Crystals that contain strontium: band gap and maximum zone-centre phonon frequency without LO shift

The table below lists the band gap and maximum zone-centre phonon frequency without LO shift of 9 crystals that contain strontium. All values were calculated with HISS in the unnamed plane-wave code. Whether all of these crystals can be made is not something these calculations can show. Some of them exist only on paper.

```
crystal	structure	band gap (eV)	max. phonon at Γ, no LO shift (cm⁻¹)
Sr2NiCuAs2	P-6m2	0.00	223.7
Sr2NiCuP2	P-6m2	0.00	288.0
Sr2NiCuSb2	P-6m2	0.00	205.6
BaSrPb2O6	Imm2	1.33	705.5
SrCuSeF	P4/nmm	2.95	304.7
BaSr3O4	Pm-3m	4.57	318.4
BaSrZr2O6	Imm2	5.87	829.0
BaSrHf2O6	Imm2	6.33	844.9
Sr2SiO4	I4/mmm	6.63	652.0
```

There is a general tendency for the band gap and the maximum zone-centre phonon frequency without LO shift to rise together, so a larger band gap usually comes with a higher maximum zone-centre phonon frequency without LO shift. BaSr3O4 departs from this tendency: its band gap is larger than that of BaSrPb2O6 (4.57 eV against 1.33 eV), yet its maximum zone-centre phonon frequency without LO shift is lower (318.4 cm⁻¹ against 705.5 cm⁻¹). A mean band gap of 0.00 eV is found for the 3 crystals that contain nickel, while the other crystals have a mean of 4.61 eV.